Computed values for crystals of space group R3m: minimum direct gaps

Calculations with HSE06, performed in VASP, provide the minimum direct gaps of 12 crystals of space group R3m, which are shown in the table. All structures had already been relaxed with PBEsol. The calculations here used those structures. Do not count the mean atomic mass among the results. You can work it out from the formula.

```
crystal	minimum direct gap (eV)	mean atomic mass (u)
LaH3C3O6	6.02	21.07
TiSi3O8	6.12	21.68
ZrSi3O8	6.06	25.29
HfSi3O8	6.08	32.56
BaSr2TiCrO8	2.74	41.57
AlInCdO4	2.63	45.46
ZnS	3.51	48.72
Ga4AsP3	2.15	55.84
Al2SbAs	1.18	62.66
Al4InSb5	1.59	83.15
Cd5Se4S	1.60	91.00
AlGa2In2Sb5	0.39	100.49
```

Which crystal has the largest minimum direct gap? It is TiSi3O8, at 6.12 eV. The smallest belongs to AlGa2In2Sb5, at 0.39 eV. A rough rule holds in this set. A higher mean atomic mass tends to come with a smaller minimum direct gap. Treat it as a tendency only.

The trend does not hold for every pair. Compare HfSi3O8 with LaH3C3O6. The mean atomic mass of HfSi3O8 is 32.56 u, that of LaH3C3O6 is 21.07 u. But the minimum direct gap of HfSi3O8 is larger, at 6.08 eV against 6.02 eV. Compare two groups. Group one: the 3 crystals that contain silicon, with a mean minimum direct gap of 6.09 eV. Group two: the rest, with 2.42 eV.